Formation energy, Debye temperature and mean nearest-neighbour distance of crystals of space group Pm-3m, calculated values

The table lists 17 crystals of space group Pm-3m. For each, the formation energy, Debye temperature and mean nearest-neighbour distance come from MACE-MPA-0 calculations run in MACE.

\begin{tabular}{lrrr}
\hline
crystal & formation energy (eV/atom) & elastic Debye temperature (K) & mean nearest-neighbour distance (Å) \\
\hline
Ge4Te3S & -0.0868 & 271.6 & 2.945 \\
Ta3WC4 & -0.4288 & 541.7 & 2.222 \\
Ti3CrN4 & -1.4343 & 741.1 & 2.096 \\
Ti4O & -1.1177 & 448.6 & 2.223 \\
LaNd3S4 & -2.0696 & 292.4 & 2.893 \\
Y3GaO & -1.4762 & 338.7 & 2.552 \\
Sn4Se3S & -0.4243 & 208.3 & 3.004 \\
Ba4Se3S & -2.0524 & 226.0 & 3.311 \\
Nb15Al & -0.0351 & 195.3 & 2.855 \\
Pb4Se3S & -0.5634 & 182.7 & 3.091 \\
Cd4S3O & -0.5440 & 284.0 & 2.668 \\
Sr4Te3S & -1.7988 & 225.7 & 3.290 \\
Cd3PbS4 & -0.4757 & 254.3 & 2.816 \\
Hf4C3N & -1.2859 & 583.3 & 2.304 \\
TiIn3N4 & -0.0679 & 472.8 & 2.315 \\
Yb4SO3 & -2.7944 & 285.3 & 2.509 \\
TaNb3C4 & -0.5715 & 664.8 & 2.248 \\
\hline
\end{tabular}

On the whole, the Debye temperature is lower where the mean nearest-neighbour distance is larger. An exception is Ba4Se3S: its mean nearest-neighbour distance is larger than that of Nb15Al (3.311 Å against 2.855 Å), yet its Debye temperature is higher (226.0 K against 195.3 K). LaNd3S4 is another exception. Its mean nearest-neighbour distance is larger than that of Cd4S3O (2.893 Å against 2.668 Å), yet its Debye temperature is higher (292.4 K against 284.0 K).